The table lists the calculated lattice parameter a and maximum atomic spin moment of 10 crystals of space group Fd-3m. All values were obtained with PBE in Quantum ESPRESSO.

| crystal | a (Å) | max. spin moment of an atom (μB) |
|---|---|---|
| CdNiO2 | 9.00 | 1.53 |
| Ru3O4 | 8.66 | 0.48 |
| FeNiO2 | 8.48 | 3.29 |
| MgNiO2 | 8.47 | 1.56 |
| V3O4 | 8.44 | 1.48 |
| MnO2 | 8.14 | 2.54 |
| CoPd | 7.54 | 1.98 |
| Fe | 6.62 | 2.93 |
| Ni | 6.51 | 0.65 |
| Co | 6.50 | 1.90 |

Within this table, knowing the maximum atomic spin moment of a crystal does not indicate its lattice parameter a. In the table, the maximum atomic spin moment of FeNiO2 (3.29 μB) is the largest, and that of Ru3O4 (0.48 μB) the smallest.